### Calculated Young's modulus and formation energy of crystals of space group P4/mmm

Each of the 17 crystals of space group P4/mmm in the table was calculated with PBEsol using VASP, and the columns give their Young's modulus and formation energy. We should keep in mind that such calculations do not show whether every one of these crystals can be made. Some are known only on paper.

\begin{tabular}{lrr}
\hline
crystal & Young's modulus (GPa) & formation energy (eV/atom) \\
\hline
ScAlP2 & 143.8 & -0.86 \\
LaMg7 & 58.6 & -0.03 \\
CaSn3Se2S2 & 77.5 & -0.86 \\
NbRu2Mo & 222.1 & -0.01 \\
HfNbN2 & 416.9 & -1.60 \\
TiRu2Mo & 293.1 & -0.27 \\
Cs3RbIBrCl2 & 15.3 & -1.86 \\
MgScHC & 229.6 & -0.36 \\
InTlI2 & 24.9 & -0.63 \\
HfTiPb2O6 & 243.5 & -2.51 \\
HfMoC2 & 486.6 & -0.46 \\
YInN2 & 266.1 & -0.84 \\
WTeO6 & 332.2 & -1.49 \\
AlIr2W & 440.2 & -0.62 \\
Ba3Hf2PbO9 & 234.8 & -2.91 \\
CoSiGe & 159.8 & -0.38 \\
K2TaNbO6 & 308.4 & -2.70 \\
\hline
\end{tabular}

The highest Young's modulus in the table belongs to HfMoC2 (486.6 GPa), the lowest to Cs3RbIBrCl2 (15.3 GPa). If the crystals are sorted by Young's modulus, their formation energy shows no clear pattern. If we separate the 4 crystals that contain hafnium from the others, their mean Young's modulus is 345.4 GPa against 197.8 GPa.